Collected here are the outward shift of the neighbours, maximum shift of a host atom and maximum atomic spin moment of 17 magnesium vacancies. None of the values is taken from experiment, since each was obtained in a PBE calculation with VASP 6.6.1.

\begin{tabular}{lrrrrr}
\hline
crystal & crystal structure & defect & mean outward shift of neighbours (Å) & max. shift of a host atom (Å) & max. spin moment of an atom (μB) \\
\hline
Mg3Cd3SeS5 & P3m1 & Mg vacancy (next to 1 S and 3 Se), cell of 35 atoms & -0.04 & 0.079 & 0.291 \\
MgTe & Cmc2\_1 & Mg vacancy, +1.5\% biaxial strain in the (10-10) plane, cell of 31 atoms & -0.04 & 0.095 & 0.225 \\
MgSiO3 & C2/m & Mg vacancy, cell of 29 atoms & 0.02 & 0.189 & 0.502 \\
Mg4CdSe5 & R3m & Mg vacancy (site 3 of 4), cell of 29 atoms & 0.03 & 0.045 & 0.265 \\
MgO & P6\_3/mmc & Mg vacancy, cell of 31 atoms & 0.12 & 0.153 & 0.296 \\
Mg4ZnO5 & R-3m & Mg vacancy (site 2 of 2), cell of 39 atoms & 0.13 & 0.164 & 0.243 \\
Mg4SiGeO8 & P3m1 & Mg vacancy (site 1 of 2), cell of 27 atoms & 0.14 & 0.170 & 0.307 \\
Mg3ZnO4 & Cmmm & Mg vacancy (site 2 of 2), cell of 31 atoms & 0.15 & 0.148 & 0.214 \\
MgSnN2 & P3m1 & Mg vacancy, −2\% biaxial strain in the (0001) plane, cell of 35 atoms & 0.16 & 0.198 & 0.378 \\
Mg2SeS & R3m & Mg vacancy (next to 1 S and 3 Se), cell of 31 atoms & 0.17 & 0.259 & 0.363 \\
MgF2 & rutile & Mg vacancy, +1.5\% biaxial strain in the (001) plane, cell of 23 atoms & 0.18 & 0.197 & 0.350 \\
Mg2SiSnN4 & I-4 & Mg vacancy (site 2 of 2), cell of 31 atoms & 0.20 & 0.204 & 0.330 \\
MgZn3O4 & P-43m & Mg vacancy, cell of 31 atoms & 0.21 & 0.211 & 0.240 \\
MgZn2O3 & P3m1 & Mg vacancy, +0.75\% biaxial strain in the (0001) plane, cell of 23 atoms & 0.23 & 0.247 & 0.356 \\
MgZnO2 & R3m & Mg vacancy, cell of 27 atoms & 0.24 & 0.252 & 0.305 \\
Mg2Zn2CdO5 & R3m & Mg vacancy (site 1 of 2), cell of 29 atoms & 0.28 & 0.370 & 0.355 \\
Mg3Zn2CdO6 & P3m1 & Mg vacancy (site 3 of 3), cell of 35 atoms & 0.31 & 0.332 & 0.280 \\
\hline
\end{tabular}

The mean outward shift of the neighbours amounts to 0.22 Å among the 7 crystals that contain zinc and to 0.09 Å among the remaining ones. A general tendency emerges from the data, in that a larger maximum shift of a host atom is usually found in crystals with a larger outward shift of the neighbours. An exception to the trend appears when the Mg vacancy in Mg3ZnO4 is compared with the Mg vacancy in MgSiO3. The outward shift of the neighbours of the Mg vacancy in Mg3ZnO4, 0.15 Å, is larger than that of the Mg vacancy in MgSiO3, 0.02 Å, and still its maximum shift of a host atom is smaller, 0.148 Å against 0.189 Å. Another exception is found when the Mg vacancy in MgZn3O4 is compared with the Mg vacancy in Mg2SeS. With 0.21 Å against 0.17 Å, the Mg vacancy in MgZn3O4 has the larger outward shift of the neighbours of the two, yet its maximum shift of a host atom is smaller, namely 0.211 Å as opposed to 0.259 Å for the Mg vacancy in Mg2SeS.